## Arsenic-doped crystals that contain oxygen: substitution energy and distance to the site's neighbours

The table lists the substitution energy and distance to the site's neighbours of 10 arsenic-doped crystals that contain oxygen. All values were calculated with PET-OMat-S in UPET.

```
crystal,crystal structure,defect,substitution energy (eV),mean distance to neighbours (Å)
Sb2O5,C2/c,"As-doped, cell of 28 atoms",1.268,1.98
Sr3SiO,Pnma,"As-doped, cell of 40 atoms",-1.478,3.37
Sr2Ca2BiSbO,I4mm,"As-doped, cell of 35 atoms",-0.590,3.31
TaPO5,C2/c,"As-doped, cell of 28 atoms",4.071,1.71
Li3PO4,Pmn2_1,"As-doped, cell of 32 atoms",3.997,1.72
Sn2SeO3,R-3m,"As-doped, cell of 24 atoms",1.724,2.67
LiTaO3,R3c,"As-doped, cell of 40 atoms",6.673,1.90
ZnSnBi2O6,R3,"As-doped, cell of 40 atoms",0.462,2.34
TaNO,P2_1/c,"As-doped, cell of 48 atoms",5.848,2.45
PaSO,half-Heusler,"As-doped, cell of 24 atoms",1.836,2.79
```

Of all crystals listed, As-doped Sr3SiO has the largest distance to the site's neighbours (3.37 Å). As-doped TaPO5 has the smallest distance to the site's neighbours (1.71 Å). There is an inverse tendency between substitution energy and distance to the site's neighbours. Crystals with a higher substitution energy mostly show a smaller distance to the site's neighbours.

As-doped PaSO and As-doped ZnSnBi2O6 run against this trend. As-doped PaSO has the higher substitution energy (1.836 eV against 0.462 eV). Yet its distance to the site's neighbours is larger, at 2.79 Å against 2.34 Å. Averaged over the 3 crystals that contain tantalum, the distance to the site's neighbours is 2.02 Å. Averaged over the rest, it is 2.60 Å.

The defects considered here carry no charge. Atoms removed or added are exchanged with the pure elements.